## Table of densities of states near the Fermi level for crystals of three elements

Calculated data: densities of states near the Fermi level of 17 crystals of three elements. Method: r2SCAN. Program: VASP. The calculations use structures relaxed beforehand with PBEsol. Unlike the other columns, the mean atomic mass is derived from the formula.

```
crystal,mean atomic mass (u),DOS within 0.2 eV of the Fermi level (states/eV per atom)
La2SiGe (Amm2),94.6,0.805
MnFeCo (I4mm),56.6,0.800
CoNiGe (P6_3/mmc),63.4,0.762
TaAlCo2 (P4/mmm),81.4,0.646
Al2Co3Cu3 (Amm2),52.7,0.645
CoNiSi (Amm2),48.6,0.603
LaMg2Ni (Cmcm),61.6,0.551
Fe3Co2Pt (P4/mmm),80.1,0.504
LaMnGa2 (P4/mmm),83.3,0.454
Al5CoAg (Cm),43.1,0.409
ZrTiN2 (P4/mmm),41.8,0.402
In2TeS (P4/mmm),97.3,0.335
AgAuSn2 (Pmma),135.6,0.324
Hf3Ti2N5 (R-3m),70.1,0.322
YNiC2 (Amm2),42.9,0.274
BaBiO3 (cubic perovskite),78.9,0.151
Ga2SbAs (R3m),84.0,0.018
```

In this table, mean atomic mass and density of states near the Fermi level show no clear relation. The highest density of states near the Fermi level is that of La2SiGe, at 0.805 states/eV per atom. The lowest density of states near the Fermi level is that of Ga2SbAs, at 0.018 states/eV per atom. The 7 crystals that contain cobalt have a mean density of states near the Fermi level of 0.624 states/eV per atom. The others have a mean density of states near the Fermi level of 0.364 states/eV per atom. The mean atomic mass is almost equal for LaMnGa2 (83.3 u) and Ga2SbAs (84.0 u). The density of states near the Fermi level is not: 0.454 states/eV per atom against 0.018 states/eV per atom.